**Calculated band gaps of crystals of space group R3m**

For 6 crystals of space group R3m, the band gaps given here were obtained from PBEsol calculations carried out with the unnamed code. The column of mean atomic masses is taken from the formulas and does not come from the calculations.

\begin{tabular}{lrr}
\hline
crystal & band gap (eV) & mean atomic mass (u) \\
\hline
BN & 4.21 & 12.41 \\
ZnS & 2.13 & 48.72 \\
GaSb & 0.07 & 95.74 \\
MgCdTe2 & 1.28 & 97.98 \\
Ga2AsP & 0.96 & 61.34 \\
SnGe4Te4Se & 0.41 & 99.86 \\
\hline
\end{tabular}

- Among the entries, BN has the largest band gap at 4.21 eV, while GaSb has the smallest, at 0.07 eV.
- There is a general tendency for the band gap to be smaller in crystals whose mean atomic mass is higher.
- This is not without exceptions. MgCdTe2, whose mean atomic mass of 97.98 u is higher than that of GaSb (95.74 u), has a band gap of 1.28 eV, which is larger than the 0.07 eV of GaSb.

With PBEsol, calculated band gaps tend to fall below the measured values.